Crystals with the rock-salt structure and their minimum direct gaps

For 8 crystals with the rock-salt structure, the minimum direct gaps were calculated with r2SCAN. The program used was GPAW 26.7.0. The table below shows the results. The structures used here are not relaxed with the same method. They were relaxed earlier with PBE. The mean atomic mass in the table is not a result of the calculations. It follows directly from the chemical formula.

```
crystal,minimum direct gap (eV),mean atomic mass (u)
ZnO,2.6,40.7
CsI,4.4,129.9
NaCl,5.8,29.2
AgBr,3.1,93.9
NaBr,4.9,51.4
NaF,6.9,21.0
PbTe,1.1,167.4
CdS,2.2,72.2
```

In general, the minimum direct gap is smaller where the mean atomic mass is higher, although there are exceptions. Compare CsI and ZnO. CsI has the higher mean atomic mass, 129.9 u against 40.7 u. Its minimum direct gap, however, is larger: 4.4 eV against 2.6 eV.

Among these crystals, the minimum direct gap ranges from 1.1 eV for PbTe to 6.9 eV for NaF. The series NaF 6.9 eV, NaCl 5.8 eV, NaBr 4.9 eV differs in one element only, which moves down a group of the periodic table. Along the series the minimum direct gap decreases at every step.